**Density of states near the Fermi level and work function across films that contain carbon**

For 13 films that contain carbon I calculated the density of states near the Fermi level and work function with LDA, using SIESTA. The results are in the table below. All structures come from an earlier relaxation with PBEsol.

```
crystal,crystal structure,film,DOS within 0.2 eV of the Fermi level (states/eV per atom),work function (eV)
ZrTa2C3(001),I4/mmm,6.8 Å,0.25,3.69
Zr2Hf2C3N(11-20),R-3m,8.2 Å,0.28,3.33
TaC(110),rock salt,12.6 Å,0.40,4.09
TiVC2(110),P4/mmm,10.5 Å,0.43,4.25
Ge3C(10-10),P6_3mc,6.2 Å,0.47,4.76
TaNbVC3(010),Imm2,6.6 Å,0.49,3.89
CaCO(100),–,"9 Å, C at the surface",0.54,2.44
Ca5Si2C3O5(100),–,"9 Å, Si at the surface",0.55,3.95
K2Sn2TeC(11-20),P3m1,3.8 Å,0.60,2.88
Ti2Mo2CN(100),I-4m2,6.3 Å,0.84,3.88
Ti8CN3(100),Cmmm,10.4 Å,0.86,2.93
NbWC(11-20),P3m1,4.6 Å,0.91,3.59
Ti2SiC(100),Imm2,5.9 Å,0.96,4.09
```

Density of states near the Fermi level ranges from 0.25 states/eV per atom for ZrTa2C3(001) up to 0.96 states/eV per atom for Ti2SiC(100). I looked for a link between work function and density of states near the Fermi level here and did not find a clear one. I would not tell TaNbVC3(010) and Ti2Mo2CN(100) apart by work function (3.89 eV and 3.88 eV), but their density of states near the Fermi level values, 0.49 states/eV per atom and 0.84 states/eV per atom, differ clearly. For the crystals that contain titanium, 4 in all, the density of states near the Fermi level averages 0.77 states/eV per atom. For the remaining ones it averages 0.50 states/eV per atom.